Given: the mean nearest-neighbour distance, density of states near the Fermi level and work function of 10 single layers that contain carbon, as calculated with PBE+D3(BJ) in VASP.

| crystal | mean nearest-neighbour distance (Å) | DOS within 0.2 eV of the Fermi level (states/eV per atom) | work function (eV) |
|---|---|---|---|
| LiC12 | 1.5008 | 0.166 | 3.33 |
| V2CO2 | 1.8188 | 0.771 | 5.32 |
| WSeC | 2.0339 | 0.474 | 4.39 |
| YCBr | 2.1760 | 0.267 | 4.55 |
| FeRuTeC | 2.1773 | 0.818 | 4.16 |
| YCI | 2.2473 | 0.283 | 4.37 |
| WTeC | 2.3215 | 0.455 | 4.24 |
| Nb2CS2 | 2.3290 | 0.280 | 5.59 |
| Ta2CS2 | 2.3294 | 0.266 | 5.31 |
| Sc4CCl4O | 2.3858 | 0.310 | 4.35 |

FeRuTeC has the highest density of states near the Fermi level in the table, 0.818 states/eV per atom. LiC12 has the lowest density of states near the Fermi level, 0.166 states/eV per atom. Across this table, density of states near the Fermi level and mean nearest-neighbour distance vary without a clear connection.